**Maximum atomic spin moment, distance to the site's neighbours and maximum gap near the Fermi level of zirconium-doped crystals that contain oxygen**

Each of the 6 zirconium-doped crystals that contain oxygen in this table has its maximum atomic spin moment, distance to the site's neighbours and maximum gap near the Fermi level from a PBE calculation run in Quantum ESPRESSO.

<table>
<tr><th>crystal</th><th>crystal structure</th><th>defect</th><th>max. spin moment of an atom (μB)</th><th>mean distance to neighbours (Å)</th><th>max. gap near the Fermi level (eV)</th></tr>
<tr><td>LaYAl2O6</td><td>R32</td><td>Zr-doped, cell of 40 atoms</td><td>0.40</td><td>2.1955</td><td>3.9</td></tr>
<tr><td>LaY2ScO6</td><td>R3</td><td>Zr-doped, cell of 30 atoms</td><td>0.23</td><td>2.1781</td><td>3.8</td></tr>
<tr><td>Al2O3</td><td>R-3c</td><td>Zr-doped, cell of 40 atoms</td><td>0.37</td><td>2.1432</td><td>5.3</td></tr>
<tr><td>LaYTa2O8</td><td>P2</td><td>Zr-doped, cell of 24 atoms</td><td>0.16</td><td>2.1310</td><td>4.0</td></tr>
<tr><td>LaTaO4</td><td>P2_1/c</td><td>Zr-doped, cell of 24 atoms</td><td>0.09</td><td>2.1060</td><td>3.7</td></tr>
<tr><td>Li2NbBiO6</td><td>R-3</td><td>Zr-doped, cell of 40 atoms</td><td>0.06</td><td>2.0894</td><td>1.2</td></tr>
</table>

No other crystal in the table reaches the distance to the site's neighbours of Zr-doped LaYAl2O6, 2.1955 Å, and none falls below that of Zr-doped Li2NbBiO6, 2.0894 Å. In most rows, maximum atomic spin moment and distance to the site's neighbours move together: a larger maximum atomic spin moment usually comes with a larger distance to the site's neighbours. Zr-doped Al2O3 and Zr-doped LaY2ScO6 do not fit the pattern. The maximum atomic spin moment of Zr-doped Al2O3, 0.37 μB, is larger than that of Zr-doped LaY2ScO6, 0.23 μB, but its distance to the site's neighbours is smaller: 2.1432 Å versus 2.1781 Å.